## Electronic permittivity and band gap of crystals of three elements from calculation

Calculations with the unnamed code at the r2SCAN+D3(BJ)-ATM level yielded the electronic permittivity and band gap reported below for 6 crystals of three elements. Structural relaxation preceded these calculations and was done with r2SCAN. The mean atomic mass is not a calculated result but follows directly from the chemical formula.

```
crystal          mean atomic mass (u)  electronic relative permittivity  band gap (eV)
MgAl2O4 (R3m)                    20.3                             2.951          5.492
YNbO4 (I4_1/a)                   41.0                             4.421          4.362
SiGeO4 (I4_1md)                  27.5                             3.599          4.017
HfSiO4 (I4_1md)                  45.1                             4.040          3.966
ScNbO4 (I4_1/a)                  33.6                             5.172          3.843
SiCN2 (Pmn2_1)                   17.0                             5.131          1.972
```

Across the table, the band gap generally runs opposite to the electronic permittivity: where the electronic permittivity is higher, the band gap is usually smaller. For YNbO4 and SiGeO4 the tendency does not hold. With 4.421, the electronic permittivity of YNbO4 is higher than the 3.599 of SiGeO4, yet its band gap, 4.362 eV, is larger than 4.017 eV. Averaged over the 3 crystals that contain silicon, the band gap is 3.318 eV, compared with 4.566 eV for the others.